Here are the shear modulus and Poisson's ratio for 17 crystals of space group Pnma. All values were calculated with PET-OMat-S, using UPET 0.3.1.

| crystal | shear modulus (GPa) | Poisson's ratio |
|---|---|---|
| SrMgO2 | 64.0 | 0.2342 |
| ThP2 | 62.2 | 0.2381 |
| CoReP | 142.5 | 0.2766 |
| HfTaSi | 87.8 | 0.2785 |
| Al2Ru | 81.7 | 0.2799 |
| LiFeAsO4 | 38.1 | 0.2908 |
| CaCuBi | 22.7 | 0.2959 |
| ZnAsS | 19.3 | 0.2992 |
| Li2S | 18.4 | 0.3000 |
| NaAgSe | 16.5 | 0.3178 |
| NiGe | 50.8 | 0.3306 |
| NiSi | 62.5 | 0.3312 |
| ZnBiS | 9.0 | 0.3326 |
| ZnSbS | 11.3 | 0.3392 |
| AgPSe | 12.9 | 0.3702 |
| AgBiS | 6.8 | 0.4042 |
| NiAgP | 15.2 | 0.4416 |

The Poisson's ratio and the shear modulus mostly move in opposite directions here: when the Poisson's ratio is higher, the shear modulus tends to be lower. This does not hold for NiSi and CaCuBi. Although NiSi has a higher Poisson's ratio, 0.3312 against 0.2959, its shear modulus of 62.5 GPa is higher than the 22.7 GPa of CaCuBi. CoReP and Al2Ru are a useful pair here: almost the same Poisson's ratio (0.2766 versus 0.2799), but a clearly different shear modulus (142.5 GPa versus 81.7 GPa).